## Maximum lasting d-shell moment, quasiparticle mass enhancement and Sommerfeld coefficient across crystals of three elements

We ran PBEsol+DMFT calculations in w2dynamics 1.1.5 on the bands of Quantum ESPRESSO 7.5 on 16 crystals of three elements, and the table shows the resulting maximum lasting d-shell moment, quasiparticle mass enhancement and Sommerfeld coefficient. Structure relaxation was done separately with r2SCAN before the calculations shown here. The DMFT results are for the paramagnetic state at 600 K.

```
crystal,structure,max. lasting moment of a d shell (μB),mass enhancement,Sommerfeld coefficient γ (mJ/(K²·mol of atoms))
ZrTiO2,P321,0.0,1.176,0.21
ZrTi3C4,Cmmm,0.0,1.032,0.37
Ta5NbC3,P31m,0.0,1.016,0.57
Al2NiAg,Heusler,0.0,1.076,0.58
AlGaRh2,Heusler,0.0,1.083,0.75
Nb6CN2,P-31m,0.0,1.098,0.96
PdPtTe4,P-3m1,0.0,1.012,1.04
TiTaGe,P-62m,0.2,1.115,1.47
ZrTiGe,P-62m,0.1,1.118,1.59
V2GaC,R-3m,0.2,1.226,1.66
MgNi2Te3,P6_322,0.2,1.604,2.00
Zr6NiSn2,P-62m,0.0,1.017,2.28
TiV3W8,P-4m2,0.8,1.354,3.80
VMn2Ga,Heusler,1.7,3.261,11.41
Co6NiRu,Pmm2,0.8,2.064,12.55
FeGePb,Pbcm,1.6,4.046,18.86
```

Sorting the table by Sommerfeld coefficient shows the maximum lasting d-shell moment mostly rising with it, so crystals with a larger Sommerfeld coefficient usually have a larger maximum lasting d-shell moment. The tendency does not hold for Zr6NiSn2 and TiTaGe. Although the Sommerfeld coefficient of Zr6NiSn2 is larger (2.28 mJ/(K²·mol of atoms) against 1.47 mJ/(K²·mol of atoms)), its maximum lasting d-shell moment is smaller than that of TiTaGe (0.0 μB against 0.2 μB).